In this example, 16 crystals that contain selenium are compared. Their density and volume per atom were calculated with PBEsol, using the unnamed plane-wave code. The mean atomic mass is not calculated in the same way as the other columns. It is obtained from the formula alone.

\begin{tabular}{lrrrr}
\hline
crystal & structure & density (g/cm³) & volume per atom (Å³) & mean atomic mass (u) \\
\hline
ScGaCu2Se4 & I-4 & 5.15 & 22.490 & 69.71 \\
TiSeO & half-Heusler & 5.24 & 15.082 & 47.61 \\
TaVSe5 & Pm & 5.37 & 27.711 & 89.54 \\
ZrTiSe4 & P2/c & 5.39 & 23.346 & 75.83 \\
GaInAg2Se4 & P222\_1 & 5.77 & 25.771 & 89.52 \\
GeSb2Se4 & I-4m2 & 5.91 & 25.384 & 90.29 \\
Ga2CuAgTe3Se & Cm & 5.97 & 26.877 & 96.58 \\
Cd4HgTe4Se & R3m & 6.24 & 32.976 & 123.96 \\
Mn2CrSe3 & C2/m & 6.48 & 17.030 & 66.46 \\
Nb4VSe8 & P6\_3/mmc & 6.83 & 19.710 & 81.10 \\
MoSe2 & Pa-3 & 7.12 & 19.751 & 84.63 \\
GaTlTeSe & P4/mbm & 7.26 & 27.470 & 120.17 \\
Zr3Te2Se & Cmcm & 7.67 & 21.925 & 101.31 \\
SnPb2Se3 & P-3m1 & 7.74 & 27.545 & 128.34 \\
Hg2TeSe & P-4m2 & 7.98 & 31.617 & 151.94 \\
Co2W2SeC & Pmn2\_1 & 13.49 & 11.827 & 96.09 \\
\hline
\end{tabular}

It can be seen that mean atomic mass and density mostly rise together: the crystals with a higher mean atomic mass usually have a higher density. Not all crystals follow the trend, as TaVSe5 and Mn2CrSe3 show. The mean atomic mass is higher for TaVSe5 (89.54 u versus 66.46 u), but the density of TaVSe5, 5.37 g/cm³, is lower than that of Mn2CrSe3, 6.48 g/cm³.

In TaVSe5 the atoms are heavier than in Mn2CrSe3, yet the density is lower. This is because the volume per atom of TaVSe5, 27.711 Å³, is greater than that of Mn2CrSe3, 17.030 Å³. Ga2CuAgTe3Se and Co2W2SeC have nearly the same mean atomic mass, 96.58 u and 96.09 u, but clearly different values of density: 5.97 g/cm³ for Ga2CuAgTe3Se and 13.49 g/cm³ for Co2W2SeC.